## Crystals of space group R-3c: elastic constant C13 and lattice parameter a

We consider 6 crystals of space group R-3c. Their elastic constant C13 and lattice parameter a, given in the table, are results of SevenNet-0+D3(BJ) calculations carried out in SevenNet. The mean atomic mass requires no calculation of the kind described above, since it is fixed by the formula.

\begin{tabular}{lrrr}
\hline
crystal & C13 (GPa) & a (Å) & mean atomic mass (u) \\
\hline
NbCuO3 & 166 & 5.2221 & 40.9 \\
CdCS3 & 45 & 5.9408 & 44.1 \\
LiBiO3 & 70 & 5.4409 & 52.8 \\
LuScO3 & 74 & 5.6444 & 53.6 \\
TaCuO3 & 169 & 5.2035 & 58.5 \\
CdSe3C & 41 & 6.2111 & 72.3 \\
\hline
\end{tabular}

The elastic constant C13 ranges from 41 GPa for CdSe3C to 169 GPa for TaCuO3. A general tendency may be observed here: the higher the elastic constant C13, the smaller, as a rule, the lattice parameter a. The tendency does not hold in every case. Compare LuScO3 and LiBiO3: the former has the higher elastic constant C13 (74 GPa against 70 GPa), but its lattice parameter a is larger (5.6444 Å against 5.4409 Å).